Elastic constant C11, elastic constant C13, band gap and elastic constant C44 of crystals of space group P-4m2 that contain silicon

For 6 crystals of space group P-4m2 that contain silicon the calculated elastic constant C11, elastic constant C13, band gap and elastic constant C44 are given below. The calculations used PBE and were run in the unnamed code.

```
crystal	C11 (GPa)	C13 (GPa)	band gap (eV)	C44 (GPa)
La2FeCoSi2	163.8	31.7	0.00	27.83
Si3Sn	139.6	46.4	0.23	55.96
Si3Ge	168.0	51.3	0.38	70.73
Si3C	177.1	83.6	0.00	111.10
TiSiC2	345.7	128.6	0.44	53.77
TaSiC2	339.5	139.6	0.00	69.47
```

Knowing the elastic constant C11 of a crystal here says little about its band gap. A pair close in elastic constant C11 but not in band gap is TiSiC2 and TaSiC2: elastic constant C11 345.7 GPa and 339.5 GPa, band gap 0.44 eV and 0.00 eV.